### Values of lattice parameter a, minimum direct gap, formation energy and effective electron mass for crystals of space group P3

Each row of the table is one of 6 crystals of space group P3. The columns hold lattice parameter a, minimum direct gap, formation energy and effective electron mass, and these were computed in the unnamed code with r2SCAN.

| crystal | a (Å) | minimum direct gap (eV) | formation energy (eV/atom) | electron mass (mₑ) |
|---|---|---|---|---|
| Ba2Al3GaO8 | 5.23 | 4.51 | -3.10 | 0.4 |
| Ba2ScAl3O8 | 5.31 | 4.39 | -3.33 | 0.5 |
| Ba2Al3InO8 | 5.33 | 3.58 | -2.97 | 0.5 |
| Ba2Sc3GaO8 | 5.61 | 3.88 | -3.15 | 0.5 |
| Ba2GaIn3O8 | 5.64 | 2.14 | -2.06 | 0.3 |
| K4TaSbO6 | 6.04 | 3.65 | -2.04 | 1.3 |

Most crystals with a higher formation energy also have a larger lattice parameter a. This is a tendency, not a strict rule. The tendency does not hold everywhere. Take Ba2Al3GaO8 and Ba2ScAl3O8. The formation energy of Ba2Al3GaO8 is -3.10 eV/atom and that of Ba2ScAl3O8 is -3.33 eV/atom, so Ba2Al3GaO8 has the higher formation energy. Even so, the lattice parameter a of Ba2Al3GaO8 is smaller than that of Ba2ScAl3O8, 5.23 Å compared with 5.31 Å.

Averaged over the 3 crystals that contain aluminium, the formation energy is -3.13 eV/atom. Averaged over all other crystals, it is -2.42 eV/atom. For the formation energy, the two ends of the range are K4TaSbO6 and Ba2ScAl3O8. K4TaSbO6 sits at the top with -2.04 eV/atom, and Ba2ScAl3O8 sits at the bottom with -3.33 eV/atom.